What follows is a table of 8 crystals of space group P3m1. The elastic constant C33, elastic constant C11 and volume per atom in it were calculated at the MACE-MPA-0 level with MACE 0.3.16.

| crystal | C33 (GPa) | C11 (GPa) | volume per atom (Å³) |
|---|---|---|---|
| Nb3CrMoN5 | 723 | 562 | 10.3 |
| MgSiN2 | 327 | 234 | 11.0 |
| Mg4Si3SnN8 | 237 | 200 | 12.0 |
| Hf2Si3C5 | 349 | 300 | 12.7 |
| Ni2Pt2MoSi4 | 220 | 172 | 15.1 |
| Si5Sn | 149 | 127 | 22.8 |
| BaAl2SiPb | 53 | 62 | 27.7 |
| YGaBi2 | 64 | 33 | 38.3 |

If you sort by elastic constant C11, Nb3CrMoN5 comes out on top with 562 GPa and YGaBi2 at the bottom with 33 GPa. As a rough rule, crystals with a higher elastic constant C33 here also tend to have a higher elastic constant C11, though not in every case. Compare YGaBi2 with BaAl2SiPb. Although YGaBi2 has the higher elastic constant C33, 64 GPa against 53 GPa, its elastic constant C11 of 33 GPa is lower than that of BaAl2SiPb, 62 GPa. Averaged over the 3 crystals that contain nitrogen, the elastic constant C11 comes to 332 GPa, compared with 139 GPa for the remaining ones.